The following table gives degree of spin polarisation near the Fermi level, maximum atomic spin moment and density of states near the Fermi level for 8 crystals of two elements. The values were obtained from PBEsol calculations performed with CP2K. The geometries were not optimised in these runs but taken from relaxations performed with r2SCAN. The values of mean atomic mass derive from the composition, not from the calculations.

| crystal | structure | degree of spin polarisation (%) | max. spin moment of an atom (μB) | DOS within 0.2 eV of the Fermi level (states/eV per atom) | mean atomic mass (u) |
|---|---|---|---|---|---|
| Ni3Pt | Cu3Au type | 68.06 | 0.755 | 1.6 | 92.79 |
| ZrMn2 | cubic Laves | 49.10 | 1.194 | 1.1 | 67.03 |
| VO2 | P4_2/mnm | 97.24 | 1.200 | 0.5 | 27.65 |
| Co4W | I4/m | 45.37 | 1.211 | 1.2 | 83.91 |
| Fe3As | Pm-3n | 52.90 | 2.462 | 0.6 | 60.61 |
| Fe3As | Cu3Au type | 32.26 | 2.686 | 0.7 | 60.61 |
| Fe7Ru | Fm-3m | 36.04 | 2.731 | 1.4 | 61.50 |
| Mn2As | P4/nmm | 28.39 | 3.822 | 0.9 | 61.60 |

A higher mean atomic mass is, for the most part, accompanied by a higher density of states near the Fermi level. The tendency does not hold for ZrMn2 and Fe7Ru. Although ZrMn2 has a higher mean atomic mass (67.03 u, against 61.50 u for Fe7Ru), its density of states near the Fermi level of 1.1 states/eV per atom is lower than the 1.4 states/eV per atom of Fe7Ru. Averaged over the 3 crystals that contain arsenic, the density of states near the Fermi level is 0.7 states/eV per atom. For the remaining crystals the mean is 1.2 states/eV per atom.